## Crystals that contain indium and their calculated minimum direct gaps

Listed below are the minimum direct gaps of 8 crystals that contain indium. The numbers come from calculations with PBE+D3(BJ) as the method and Quantum ESPRESSO as the code. Before these calculations, the crystal structures had been relaxed with PBEsol. The mean atomic mass in the table is not a calculated result but follows directly from the formula.

```
crystal     structure  mean atomic mass (u)  minimum direct gap (eV)
AlGa2InP4       P-4m2                  50.6                    1.447
Ga2In2AsP3        R3m                  67.1                    0.153
Al2InP3          P3m1                  43.6                    1.907
Al2InN3        P6_3mc                  35.1                    1.298
AlGaIn2O6          Cm                  42.2                    1.619
LiInPI            R3m                  69.9                    1.068
AlIn2As3         P3m1                  80.2                    0.252
Ga2InP3          P3m1                  57.9                    1.007
```

Of all crystals in the table, Al2InP3 has the largest minimum direct gap, at 1.907 eV, and Ga2In2AsP3 the smallest, at 0.153 eV. In most pairs of crystals, the one with the larger minimum direct gap has the lower mean atomic mass. The tendency does not hold for Al2InP3 compared with Al2InN3. With 1.907 eV its minimum direct gap is larger than the 1.298 eV of Al2InN3, while its mean atomic mass of 43.6 u is higher than 35.1 u. Averaged over the 5 crystals that contain aluminium, the minimum direct gap is 1.305 eV, and over the remaining ones it is 0.743 eV.

These results say nothing about whether every crystal listed can be made. Some are known only from calculations.